**Fermi velocity and density of crystals that contain antimony**

Below are Fermi velocity and density for 12 crystals that contain antimony. The values come from PBEsol calculations run in Quantum ESPRESSO 7.5.

```
crystal,structure,mean Fermi velocity (×10⁵ m/s),density (g/cm³)
GaBSbP,R3m,10.138,5.4
Ir2Sb,antifluorite,9.865,15.5
InBSbAs,R3m,8.773,6.4
ZnNiSb,half-Heusler,8.587,8.2
Sn2SbI,P-6m2,6.455,6.2
MgNi2Sb,Heusler,6.265,7.7
HgGeSb2,R3m,4.969,6.8
B2SbN,P3m1,4.391,5.5
CuSbTe2,P3m1,4.161,6.0
TiNiSb,half-Heusler,2.548,7.5
ScBSb2,P3m1,2.360,5.5
TiCrSb2,P-3m1,2.309,7.0
```

Of all entries, Ir2Sb shows the highest density (15.5 g/cm³) and GaBSbP the lowest (5.4 g/cm³). In this table, density and Fermi velocity show no clear relation.